Aluminium-doped crystals that contain nitrogen: distance to the site's neighbours and change in volume per atom

Below are 8 aluminium-doped crystals that contain nitrogen. For each, distance to the site's neighbours and change in volume per atom were computed with MACE-MPA-0 in MACE.

```
crystal	crystal structure	defect	mean distance to neighbours (Å)	change in volume (%)
ScInN2	P4/mmm	Al-doped, cell of 32 atoms	2.1905	-1.40
HfN	rock salt	Al-doped, cell of 32 atoms	2.1203	-1.31
YScN2	P3m1	Al-doped, cell of 36 atoms	2.2493	-1.22
ZnSiN2	P3m1	Al-doped, cell of 36 atoms	1.8988	-0.54
Ga3InN4	P3m1	Al-doped, cell of 32 atoms	1.9425	-0.48
Ge3N4	I-43d	Al-doped, cell of 28 atoms	1.8844	-0.43
Zn4Si3GeN8	P-4	Al-doped, cell of 32 atoms	1.9473	-0.37
SiC2N4	Pn-3m	Al-doped, cell of 28 atoms	1.6595	2.62
```

Crystals with a larger change in volume per atom tend to have a smaller distance to the site's neighbours. Al-doped Zn4Si3GeN8 and Al-doped ZnSiN2 go against this. Al-doped Zn4Si3GeN8 has the larger change in volume per atom (-0.37 % against -0.54 %) but the larger distance to the site's neighbours (1.9473 Å against 1.8988 Å). The largest change in volume per atom belongs to Al-doped SiC2N4 (2.62 %), and the smallest change in volume per atom to Al-doped ScInN2 (-1.40 %).